All values in the table are calculated. They cover the linear thermal expansion coefficient at 300 K and elastic constant C11 of 18 crystals of space group P6/mmm that contain boron and come from PET-OMAD-S runs in UPET.

| crystal | linear thermal expansion at 300 K (×10⁻⁶/K) | C11 (GPa) |
|---|---|---|
| VB2 | 5.2 | 648.86 |
| HfTi3B8 | 5.9 | 588.43 |
| Hf3TiB8 | 6.0 | 557.27 |
| HfTa3B8 | 6.5 | 547.27 |
| HfNb3B8 | 5.7 | 544.87 |
| Hf3TaB8 | 6.6 | 541.24 |
| Hf3NbB8 | 6.8 | 537.97 |
| Hf3AlB8 | 6.1 | 523.14 |
| ZrB2 | 6.0 | 512.48 |
| HfAl3B8 | 8.8 | 495.55 |
| YZr3B8 | 5.6 | 481.80 |
| Mg3TiB8 | 4.2 | 468.42 |
| MgSc3B8 | 6.9 | 458.58 |
| Y3ZrB8 | 7.6 | 381.33 |
| LuCo3B2 | 9.7 | 374.39 |
| YCo3B2 | 8.6 | 363.41 |
| YRu3B2 | 7.9 | 345.48 |
| LaRu3B2 | 9.4 | 312.04 |

The largest linear thermal expansion coefficient at 300 K belongs to LuCo3B2 (9.7 ×10⁻⁶/K), the smallest linear thermal expansion coefficient at 300 K to Mg3TiB8 (4.2 ×10⁻⁶/K). In most cases a crystal with a higher elastic constant C11 has a smaller linear thermal expansion coefficient at 300 K.

One exception is HfTa3B8, whose elastic constant C11 of 547.27 GPa is higher than the 468.42 GPa of Mg3TiB8, whilst its linear thermal expansion coefficient at 300 K, 6.5 ×10⁻⁶/K, is larger than 4.2 ×10⁻⁶/K. Of the crystals listed, 3 contain titanium. Their mean linear thermal expansion coefficient at 300 K is 5.4 ×10⁻⁶/K, compared with 7.2 ×10⁻⁶/K for the rest.